Table of Fermi velocity and density of states near the Fermi level for crystals that contain lead

The table lists the Fermi velocity and density of states near the Fermi level of 6 crystals that contain lead, calculated with WC in Elk 10.4.9. Lattice parameters and atomic positions were fixed at the values from a PBE relaxation. Mean atomic masses follow directly from the formulas and are not calculation results.

| crystal | mean atomic mass (u) | mean Fermi velocity (×10⁵ m/s) | DOS within 0.2 eV of the Fermi level (states/eV per atom) |
|---|---|---|---|
| PbBi (P4/mmm) | 208 | 11.005 | 0.53 |
| PbBi (R-3m) | 208 | 11.441 | 0.56 |
| PbTe (CsCl type) | 167 | 6.106 | 0.61 |
| GePb (zinc blende) | 140 | 8.098 | 0.21 |
| LaGePb (P-6m2) | 140 | 5.252 | 0.62 |
| TiPbN2 (R-3m) | 71 | 2.996 | 0.16 |

A higher mean atomic mass mostly goes with a higher Fermi velocity, though not in every case. Exceptions exist. One is PbTe, whose mean atomic mass of 167 u is higher than the 140 u of GePb, while its Fermi velocity of 6.106 ×10⁵ m/s is lower than the 8.098 ×10⁵ m/s of GePb.